### Crystals of space group R3m: elastic constant C44, density and Young's modulus

The table below lists the elastic constant C44, density and Young's modulus of 11 crystals of space group R3m, all calculated with PET-OMat-S in UPET.

| crystal | C44 (GPa) | density (g/cm³) | Young's modulus (GPa) |
|---|---|---|---|
| Al2In3P4N | 32 | 4.0 | 96.35 |
| Pb4TeSe2S | 35 | 7.8 | 56.12 |
| Al2NiCu | 48 | 5.5 | 119.24 |
| CoNiPdIrSi8 | 43 | 6.1 | 107.29 |
| Al3In2SbAs4 | 27 | 4.5 | 75.18 |
| BaZn2Ni | 8 | 5.9 | 42.45 |
| AlB4P4N | 114 | 3.0 | 314.50 |
| Ta3Co7W3 | 87 | 14.6 | 281.86 |
| InCuSe2 | 14 | 5.5 | 50.83 |
| MgCd4Se5 | 14 | 4.9 | 41.53 |
| ZnCdTe2 | 15 | 5.5 | 42.48 |

Of the crystals in the table, AlB4P4N has the highest Young's modulus, at 314.50 GPa, and MgCd4Se5 has the lowest, at 41.53 GPa. As a rule, crystals with a higher Young's modulus also have a higher elastic constant C44, though there are exceptions. Compare Al2In3P4N with Pb4TeSe2S. Although Al2In3P4N has the higher Young's modulus of the two (96.35 GPa and 56.12 GPa), its elastic constant C44 of 32 GPa is lower than the 35 GPa of Pb4TeSe2S.